We ran PW91 in SIESTA on 13 films that contain nitrogen. What came out is the ionisation energy and band gap you see in the table. We didn't relax the structures in this step. They'd been relaxed with PBE before.

```
crystal,crystal structure,film,ionisation energy (eV),band gap (eV)
AlBN2(11-20),P3m1,7.2 Å,4.98,2.472
Sc2GaN3(10-10),P-3m1,5.5 Å,5.21,2.037
Ti2N2O(010),Cmc2_1,9.1 Å,4.39,1.984
Sc3AlN4(11-20),R-3m,6.3 Å,3.55,1.146
Ga2InN3(100),Cmc2_1,5.0 Å,5.87,1.125
ZnSiN2(11-20),R3m,4.6 Å,5.44,1.027
ScAlN2(11-20),–,"9 Å, Al at the surface",3.67,0.952
Sc3Al2BN6(11-20),–,"9 Å, B at the surface",3.51,0.789
GaInN2(11-20),R3m,5.1 Å,5.02,0.578
InBPN(11-20),P3m1,6.8 Å,4.82,0.536
Al2PN(11-20),P3m1,15.7 Å,4.79,0.525
AlGaAsN(11-20),P3m1,5.4 Å,5.05,0.511
ScAlInN3(11-20),P3m1,6.3 Å,4.36,0.174
```

The ionisation energy runs from 3.51 eV for Sc3Al2BN6(11-20) up to 5.87 eV for Ga2InN3(100). In this set of crystals, the ionisation energy and the band gap don't show a clear connection. AlBN2(11-20) and AlGaAsN(11-20) have nearly equal ionisation energies, 4.98 eV and 5.05 eV. Their band gaps differ clearly, 2.472 eV and 0.511 eV.